**The maximum atomic spin moment and Fermi velocity of crystals of space group I4/mmm**

This table contains the maximum atomic spin moment and Fermi velocity of 7 crystals of space group I4/mmm. All values were obtained from calculations with r2SCAN in VASP. The calculations were performed on crystal structures that had first been relaxed with PBEsol.

```
crystal	max. spin moment of an atom (μB)	mean Fermi velocity (×10⁵ m/s)
VRh2Sn	1.537	2.87
CoNi3	1.918	2.83
CoAg2	2.007	4.25
MnFe2	2.632	2.87
Fe2NiPt	3.012	5.16
MnAu2	4.078	9.07
GdC2	6.757	8.63
```

In most cases, a larger maximum atomic spin moment is accompanied by a higher Fermi velocity. Compared with VRh2Sn, CoNi3 has the larger maximum atomic spin moment (1.918 μB against 1.537 μB) and nevertheless the lower Fermi velocity (2.83 ×10⁵ m/s against 2.87 ×10⁵ m/s), contrary to the tendency. Of the crystals in the table, GdC2 has the largest maximum atomic spin moment (6.757 μB) and VRh2Sn the smallest (1.537 μB).